For each of 11 crystals that contain iridium, the table records the elastic constant C33 and volume per atom as calculated with SevenNet-l3i5 in SevenNet.

| crystal | C33 (GPa) | volume per atom (Å³) |
|---|---|---|
| Ni6IrRuSi6Ge2 (R3) | 194 | 12.49 |
| Al4CoRhIr2 (P4/mmm) | 253 | 13.25 |
| Fe3NiPtIr (P4mm) | 262 | 13.26 |
| Co2NiIrSi8 (R3m) | 222 | 13.56 |
| CoIrRu2Si8 (R3m) | 296 | 14.49 |
| Pd3IrSi4 (P4mm) | 250 | 14.52 |
| Al4CoIr2 (R-3m) | 261 | 14.68 |
| Ta2Al3Ir (P6_3/mmc) | 284 | 15.57 |
| Ir6GePb (P-6m2) | 355 | 15.64 |
| PdIrGe (P4/nmm) | 297 | 16.20 |
| LiTlIr2 (P6_3/mmc) | 435 | 17.05 |

Crystals with a higher elastic constant C33 tend to have a larger volume per atom as well, although the relation is not strict. The tendency does not hold for Fe3NiPtIr and Pd3IrSi4. With an elastic constant C33 of 262 GPa, Fe3NiPtIr exceeds Pd3IrSi4 (250 GPa), while its volume per atom of 13.26 Å³ is smaller than the 14.52 Å³ of Pd3IrSi4. At one end of the range stands LiTlIr2, with a volume per atom of 17.05 Å³. At the other stands Ni6IrRuSi6Ge2, with 12.49 Å³.